The table below lists the ionisation energy, band gap and electron affinity of 11 films with (100) faces, which I calculated with HSE06 in VASP 6.6.1. The geometries used here come from an earlier relaxation with r2SCAN, which is a different method.

```
crystal,crystal structure,film,ionisation energy (eV),band gap (eV),electron affinity (eV)
WO3(100),P4/ncc,5.2 Å,9.487,4.282,5.21
TiO2(100),rutile,6.9 Å,8.813,3.735,5.08
HfSiO4(100),P-42_1m,9.0 Å,8.569,6.380,2.19
Al2InSbAs2(100),Imm2,4.2 Å,5.587,2.207,3.38
Ga2InSbAs2(100),Imm2,4.2 Å,5.437,1.995,3.44
Ga3In2Sb5(100),Imm2,4.4 Å,5.263,1.602,3.66
GaInAs2(100),Pmn2_1,16.5 Å,5.262,1.375,3.89
Al2InSb3(100),I-4m2,6.7 Å,5.176,0.626,4.55
Ge(100),P4_32_12,"14.8 Å, H-capped",5.150,1.534,3.62
Ga2AgAsSe2(100),I-4m2,4.0 Å,4.884,0.953,3.93
BaCdPF(100),P4/nmm,10.9 Å,4.057,1.661,2.40
```

If I compare two crystals from the table, the one with the higher ionisation energy more often than not has the larger band gap. Not every pair fits. For GaInAs2(100) and BaCdPF(100) the ionisation energy is 5.262 eV and 4.057 eV, the band gap 1.375 eV and 1.661 eV, so GaInAs2(100) has the smaller band gap in spite of its higher ionisation energy. The band gap ranges from 0.626 eV for Al2InSb3(100) up to 6.380 eV for HfSiO4(100). Splitting the table into the 3 crystals that contain oxygen and the rest, I find mean values of band gap of 4.799 eV and 1.494 eV.